Table: mean nearest-neighbour distance, minimum direct gap and ionisation energy, films with (010) faces

For each of 18 films with (010) faces, the mean nearest-neighbour distance, minimum direct gap and ionisation energy were calculated with PBEsol, using the unnamed code, and are entered in the table.

| crystal | crystal structure | film | mean nearest-neighbour distance (Å) | minimum direct gap (eV) | ionisation energy (eV) |
|---|---|---|---|---|---|
| Si6P2N4O3(010) | – | 8 Å, P at the surface | 1.707 | 1.4 | 5.412 |
| NbAlO4(010) | Pbcn | 5.6 Å | 1.799 | 4.0 | 7.452 |
| TiO2(010) | Pnma | 3.7 Å | 1.806 | 3.7 | 7.857 |
| TaAlO4(010) | Pbcn | 16.9 Å | 1.854 | 3.3 | 7.079 |
| TaNbO5(010) | P2_1/m | 9.6 Å | 1.878 | 2.1 | 6.186 |
| MgZn3O4(010) | Cm | 4.9 Å | 1.894 | 1.9 | 5.805 |
| SrW2O6(010) | C2/m | 8.8 Å | 1.918 | 1.7 | 5.894 |
| CdGeN2(010) | Pna2_1 | 10.3 Å | 1.921 | 1.2 | 5.868 |
| ScTaO4(010) | P2/c | 11.3 Å | 1.928 | 4.1 | 7.038 |
| AlGa3PN3(010) | Cm | 5.0 Å | 1.930 | 1.3 | 5.412 |
| La2ScInO6(010) | P2_1/c | 11.7 Å | 2.132 | 3.0 | 5.709 |
| Ag2SiSe3(010) | Cmc2_1 | 10.8 Å | 2.359 | 1.0 | 5.284 |
| AlGa3As2P2(010) | Cm | 7.9 Å | 2.361 | 1.5 | 5.268 |
| Ga2In2BiP3(010) | Cm | 10.2 Å | 2.448 | 0.8 | 4.696 |
| AlGaIn4As6(010) | Cm | 18.9 Å | 2.516 | 0.5 | 4.854 |
| In3AsP2(010) | Imm2 | 18.9 Å | 2.550 | 0.6 | 5.029 |
| Ga10Hg5Te4Se6(010) | – | 9 Å, Te at the surface | 2.589 | 0.5 | 4.756 |
| GaIn4Sb3As2(010) | Cm | 4.4 Å | 2.608 | 1.4 | 4.914 |

Most crystals with a higher ionisation energy have a smaller mean nearest-neighbour distance, but the trend is not strict. The trend fails for ScTaO4(010) and Si6P2N4O3(010). Although the ionisation energy of ScTaO4(010) is higher (7.038 eV, against 5.412 eV), its mean nearest-neighbour distance is larger, at 1.928 Å against 1.707 Å. Range of mean nearest-neighbour distance: from 1.707 Å for Si6P2N4O3(010) up to 2.608 Å for GaIn4Sb3As2(010).